Volume per atom and density for a set of crystals that contain nitrogen

For 10 crystals that contain nitrogen, we calculated the volume per atom and density with r2SCAN in the unnamed plane-wave code, and the results are collected in the table below. Unlike the other columns, the mean atomic mass is obtained from the formula rather than from the calculations.

```
crystal             mean atomic mass (u)  volume per atom (Å³)  density (g/cm³)
CrW3C2N2 (Fmm2)                     81.9                 9.798           13.888
HfN (NiAs type)                     96.2                11.612           13.764
ZrHfTiN3 (C2/c)                     59.9                11.142            8.932
InN (NiAs type)                     64.4                12.965            8.250
GaInN2 (P4/mmm)                     53.1                11.188            7.887
HfTi3N4 (I4/mmm)                    47.3                10.098            7.772
Ti7C3N4 (R3m)                       30.5                 9.757            5.192
Ti4AlN3 (P6_3/mmc)                  32.6                11.250            4.806
ScAlGa2N4 (P3m1)                    33.4                11.875            4.674
Ga6P5N (Cm)                         48.9                18.649            4.357
```

The density ranges from 4.357 g/cm³ for Ga6P5N to 13.888 g/cm³ for CrW3C2N2. With few exceptions, the mean atomic mass is higher where the density is higher. One departure from this trend involves Ti7C3N4 and Ga6P5N: although the density of Ti7C3N4 is higher (5.192 g/cm³ versus 4.357 g/cm³), its mean atomic mass, 30.5 u, is lower than that of Ga6P5N, 48.9 u. In the comparison between Ga6P5N and Ti7C3N4, the heavier atoms of Ga6P5N are more than offset by the room they take up: 18.649 Å³ per atom against 9.757 Å³. Density being mean atomic mass divided by volume per atom, Ga6P5N is the less dense crystal.